**Calculated Young's modulus, maximum zone-centre phonon frequency without LO shift and elastic constant C12 of crystals that contain oxygen**

In this example, 10 crystals that contain oxygen are compared. Their Young's modulus, maximum zone-centre phonon frequency without LO shift and elastic constant C12 were calculated with MACE-MPA-0+D3(BJ), using MACE.

```
crystal    structure  Young's modulus (GPa)  max. phonon at Γ, no LO shift (cm⁻¹)  C12 (GPa)
YScAl2O6       P-3m1                    228                                805.99        131
LaTi2AgO6     P4/mmm                    224                                755.40        112
AlInCu2O4      P-3m1                    115                                732.45         81
Lu2ScGaO6      P-6m2                    195                                669.11        135
Ge2CO2         I-4m2                    146                                662.39         33
ZnIn4CdO8      F-43m                    130                                612.92        114
ScIn3O6           R3                    175                                600.39        142
TiPbBi2O6         R3                     41                                573.66        130
Zn3CdO4          R3m                     84                                567.67         91
YInCO         P6_3mc                    137                                452.21         95
```

- As a rule, crystals with a higher Young's modulus are seen to have a higher maximum zone-centre phonon frequency without LO shift as well, although there are exceptions.
- The trend does not hold everywhere. Compared with AlInCu2O4, ScIn3O6 has a higher Young's modulus (175 GPa against 115 GPa), but its maximum zone-centre phonon frequency without LO shift is lower (600.39 cm⁻¹ against 732.45 cm⁻¹).
- The lowest maximum zone-centre phonon frequency without LO shift in this set, 452.21 cm⁻¹, belongs to YInCO, and the highest maximum zone-centre phonon frequency without LO shift, 805.99 cm⁻¹, belongs to YScAl2O6.